Here we compare density and formation energy for 8 crystals of space group Pmm2. The values come from calculations with PBEsol, run in GPAW. Unlike the other values, the mean atomic mass is not computed. It is read off the formula.

```
crystal      mean atomic mass (u)  density (g/cm³)  formation energy (eV/atom)
HfSnPb2O6                   80.76            9.630                       -2.01
YCuTeO                      74.01            6.063                       -1.47
TaNb3As2P2                  83.93            8.538                       -0.89
HfW3Si4                    105.29           11.485                       -0.18
V2SiSnH2                    41.78            6.264                       -0.15
Ag7Pd                      107.69           10.916                       -0.01
In2Cu2Ag3Au                109.66           10.738                        0.08
Zn3CdCu4Ag4                 82.85            8.849                        0.14
```

As a rule, a higher density goes with a higher mean atomic mass. Some crystals may not follow it. HfSnPb2O6 goes against this. Its density is higher than that of TaNb3As2P2, 9.630 g/cm³ against 8.538 g/cm³. Yet its mean atomic mass is lower: 80.76 u against 83.93 u.

The volume per atom of TaNb3As2P2 is 16.323 Å³. For HfSnPb2O6 it is 13.925 Å³. This difference is the reason TaNb3As2P2 is less dense, even with its heavier atoms. Density is mean atomic mass divided by volume per atom. Another case goes against the trend. Compare HfW3Si4 with In2Cu2Ag3Au. For density, HfW3Si4 leads with 11.485 g/cm³, while In2Cu2Ag3Au has 10.738 g/cm³. For mean atomic mass, the order does not follow: HfW3Si4 has 105.29 u, In2Cu2Ag3Au has 109.66 u, so the value for HfW3Si4 is lower. More room per atom explains the result. In2Cu2Ag3Au has a volume per atom of 16.958 Å³, while HfW3Si4 has 15.223 Å³. So In2Cu2Ag3Au is less dense, although its atoms are heavier. Density is mass over volume per atom. Density spans from 6.063 g/cm³ for YCuTeO to 11.485 g/cm³ for HfW3Si4. So HfW3Si4 has the highest density and YCuTeO the lowest density.